Results for films that contain vanadium: electron affinity and net spin moment per atom

The table lists the electron affinity and net spin moment per atom of 8 films that contain vanadium, calculated with PBE in VASP 6.6.1.

| crystal | crystal structure | film | electron affinity (eV) | net moment per atom (μB) |
|---|---|---|---|---|
| GdVO4(110) | I4_1/amd | 5.1 Å | 4.5 | 1.17 |
| V2Mn2O7(110) | C2/m | 10.2 Å | 4.8 | 0.91 |
| VMnO4(001) | P2_1/c | 7.3 Å | 5.8 | 0.67 |
| VCrO4(110) | I4_1md | 4.6 Å | 5.6 | 0.50 |
| V4GaS8(001) | F-43m | 4.9 Å | 5.1 | 0.23 |
| HfVO4(110) | I4_1md | 7.1 Å | 4.7 | 0.17 |
| TiVO4(100) | Pmn2_1 | 4.4 Å | 5.3 | 0.16 |
| VSi3C4(11-20) | P3m1 | 7.8 Å | 4.5 | 0.02 |

Of the crystals listed, GdVO4(110) has the largest net spin moment per atom, at 1.17 μB, and VSi3C4(11-20) the smallest, at 0.02 μB. For the crystals listed, the electron affinity shows no clear dependence on the net spin moment per atom.